## Crystals of the CsCl type and their density and lattice parameter a

The table below lists the density and lattice parameter a of 11 crystals of the CsCl type, as calculated with EAM in LAMMPS. The column for mean atomic mass follows from the formula of each crystal and does not depend on the calculations.

```
crystal,density (g/cm³),mean atomic mass (u),a (Å)
AuW,18.64,190.4,3.237
AgAu,14.75,152.4,3.250
MgAu,9.63,110.6,3.367
ZrTa,11.16,136.1,3.434
CoPt,16.97,127.0,2.918
TiPd,7.64,77.1,3.225
CoNi,8.83,58.8,2.807
TaCo,14.08,119.9,3.047
CoPd,10.50,82.7,2.968
AgPb,11.30,157.5,3.591
CoAg,9.75,83.4,3.051
```

The density is highest for AuW, with 18.64 g/cm³, and lowest for TiPd, with 7.64 g/cm³. A higher density is usually accompanied by a higher mean atomic mass in this table. Not every crystal fits. CoPt has a higher density than AgPb (16.97 g/cm³ against 11.30 g/cm³), but a lower mean atomic mass (127.0 u against 157.5 u). The lower density of AgPb compared with CoPt, despite its heavier atoms, follows from the volume per atom, which is 23.1 Å³ for AgPb and 12.4 Å³ for CoPt. For the 3 crystals that contain gold, the density averages 14.34 g/cm³. The other crystals have a mean value of 11.28 g/cm³. Along the series CoNi 8.83 g/cm³, CoPd 10.50 g/cm³, CoPt 16.97 g/cm³, which differ only in one element from the same group, the density becomes larger at each step.